### Calculated values: mean nearest-neighbour distance and formation energy of crystals of space group R-3m that contain selenium

Calculations with r2SCAN in the unnamed code supplied the mean nearest-neighbour distance and formation energy of the 6 crystals of space group R-3m that contain selenium shown in the table.

```json
[
  {"crystal": "Sc2PSe", "mean nearest-neighbour distance (Å)": 2.655, "formation energy (eV/atom)": -1.87},
  {"crystal": "ZrHfSe4", "mean nearest-neighbour distance (Å)": 2.671, "formation energy (eV/atom)": -1.18},
  {"crystal": "InCuSe2", "mean nearest-neighbour distance (Å)": 2.691, "formation energy (eV/atom)": -0.38},
  {"crystal": "KTe2Se6", "mean nearest-neighbour distance (Å)": 2.705, "formation energy (eV/atom)": -0.04},
  {"crystal": "InAuSe2", "mean nearest-neighbour distance (Å)": 2.805, "formation energy (eV/atom)": -0.28},
  {"crystal": "InAgSe2", "mean nearest-neighbour distance (Å)": 2.805, "formation energy (eV/atom)": -0.47}
]
```

KTe2Se6 shows the highest formation energy in the table (-0.04 eV/atom), while Sc2PSe shows the lowest formation energy (-1.87 eV/atom). The formation energy and the mean nearest-neighbour distance tend to rise together in this table. One departure from the trend concerns KTe2Se6 and InAgSe2. The formation energy is -0.04 eV/atom for KTe2Se6 and -0.47 eV/atom for InAgSe2, while the mean nearest-neighbour distance is 2.705 Å and 2.805 Å respectively, so the mean nearest-neighbour distance of KTe2Se6 is smaller.